# Comparison of films with (110) faces by mean nearest-neighbour distance and surface energy

The table lists mean nearest-neighbour distance and surface energy for 10 films with (110) faces, calculated with SevenNet-0 in SevenNet.

```
crystal        crystal structure    film  mean nearest-neighbour distance (Å)  surface energy (J/m²)
AlPd(110)              CsCl type   8.6 Å                                2.605                   0.99
ZnSiP2(110)                I-42d   9.6 Å                                2.260                   0.64
Al2NiRu(110)              P4/mmm   8.4 Å                                2.466                   1.67
Sc3Al2N5(110)             I4/mmm   6.5 Å                                2.067                   0.91
TaW2Mo2(110)              I4/mmm   6.8 Å                                2.650                   3.03
AlNi(110)              CsCl type  18.2 Å                                2.470                   1.07
FeN(110)             zinc blende   8.9 Å                                1.779                   1.08
PdPt2(110)                I4/mmm   3.9 Å                                2.717                   1.60
NiCu(110)                 P4/mmm  14.2 Å                                2.483                   1.68
SrCd(110)              CsCl type  11.2 Å                                3.400                   0.25
```

At the top in mean nearest-neighbour distance stands SrCd(110) with 3.400 Å, at the bottom FeN(110) with 1.779 Å. The table shows no consistent connection between surface energy and mean nearest-neighbour distance. Compare AlNi(110) and FeN(110). Their surface energies nearly match at 1.07 J/m² and 1.08 J/m², while their mean nearest-neighbour distances stand clearly apart at 2.470 Å and 1.779 Å.